**Computed values of maximum atomic spin moment and gap between filled and empty levels for point defects in crystals that contain sulfur**

This table holds calculated maximum atomic spin moment and gap between filled and empty levels for 6 point defects in crystals that contain sulfur. I ran the calculations in the unnamed plane-wave code at the r2SCAN+rVV10 level. Before the calculations, the crystal structures had been relaxed with PBE.

```
crystal    crystal structure                        defect  max. spin moment of an atom (μB)  gap between filled and empty levels (eV)
Ni3SO6                    R3     N-doped, cell of 40 atoms                             1.647                                     0.461
Cr4AlCuS8              F-43m    Mn-doped, cell of 28 atoms                             2.750                                     0.024
RbLuSO                   R3m  Lu vacancy, cell of 27 atoms                             0.342                                     0.000
MnS                   Cmc2_1    Se-doped, cell of 32 atoms                             4.090                                     2.306
CuInS2              P6_3/mmc    Ni-doped, cell of 32 atoms                             0.839                                     0.000
SnS2                   Fd-3m    In-doped, cell of 24 atoms                             0.113                                     0.000
```

As a rule, the gap between filled and empty levels and the maximum atomic spin moment rise together in this table, though not in every case. One deviation concerns N-doped Ni3SO6 and Mn-doped Cr4AlCuS8: with 0.461 eV against 0.024 eV, N-doped Ni3SO6 has the larger gap between filled and empty levels, yet its maximum atomic spin moment, 1.647 μB, is smaller than the 2.750 μB of Mn-doped Cr4AlCuS8.